**Calculated minimum direct gap, elastic constant C11, volume per atom and shear modulus for crystals of three elements**

Below are 6 crystals of three elements with their minimum direct gap, elastic constant C11, volume per atom and shear modulus, all computed at the r2SCAN+rVV10 level using VASP.

```
crystal          structure  minimum direct gap (eV)  C11 (GPa)  volume per atom (Å³)  shear modulus (GPa)
KNbO3     cubic perovskite                     2.63     435.83                  12.7                  128
W3MoO8               P-6m2                     1.36     552.08                  11.4                   68
Ca3BiN               Pm-3m                     0.70     131.36                  23.3                   54
Al3SbAs2             I-4m2                     1.58     132.00                  24.8                   39
InAuO2                R-3m                     1.35     187.18                  14.7                   34
W3MoTe8              P-6m2                     0.93     135.40                  25.8                   32
```

On the whole, entries whose elastic constant C11 is higher show a smaller volume per atom. W3MoTe8 runs against this trend: its elastic constant C11 is higher than that of Ca3BiN (135.40 GPa against 131.36 GPa), yet its volume per atom, at 25.8 Å³, is larger than the 23.3 Å³ of Ca3BiN. Averaged over the 3 entries that contain oxygen, the volume per atom is 12.9 Å³. For the rest it is 24.6 Å³.